The calculations cover 9 crystals of four elements. They were run with PBE in VASP 6.6.1. The table collects the resulting density and mean nearest-neighbour distance. The mean atomic mass is not a calculated result. It follows directly from the formula.

| crystal | structure | density (g/cm³) | mean nearest-neighbour distance (Å) | mean atomic mass (u) |
|---|---|---|---|---|
| CsPbI2Cl | Pmmm | 4.6 | 3.29 | 125.87 |
| K2InAuI6 | P4/mmm | 4.5 | 3.15 | 115.14 |
| Ga2In2Sb3P | Pmm2 | 5.2 | 2.66 | 95.67 |
| Hf4Cr2BN | P-3m1 | 11.1 | 2.45 | 105.35 |
| Zn2Cd2SeS3 | Pmm2 | 4.6 | 2.44 | 66.34 |
| MgHg3S2O2 | P3m1 | 7.2 | 2.33 | 90.27 |
| Co3Ni4PtSi4 | Pm | 8.7 | 2.32 | 59.92 |
| Al4AsPO3 | P-6m2 | 3.3 | 2.16 | 29.09 |
| Mg3Zn2CdO6 | P3m1 | 4.4 | 2.01 | 34.34 |

Crystals with a higher mean atomic mass mostly have a larger mean nearest-neighbour distance as well. This is a tendency, not a strict rule. One exception is Hf4Cr2BN against Ga2In2Sb3P. Hf4Cr2BN has the higher mean atomic mass (105.35 u against 95.67 u). Yet its mean nearest-neighbour distance is smaller: 2.45 Å against 2.66 Å. CsPbI2Cl has the largest mean nearest-neighbour distance here, 3.29 Å. Mg3Zn2CdO6 has the smallest, 2.01 Å.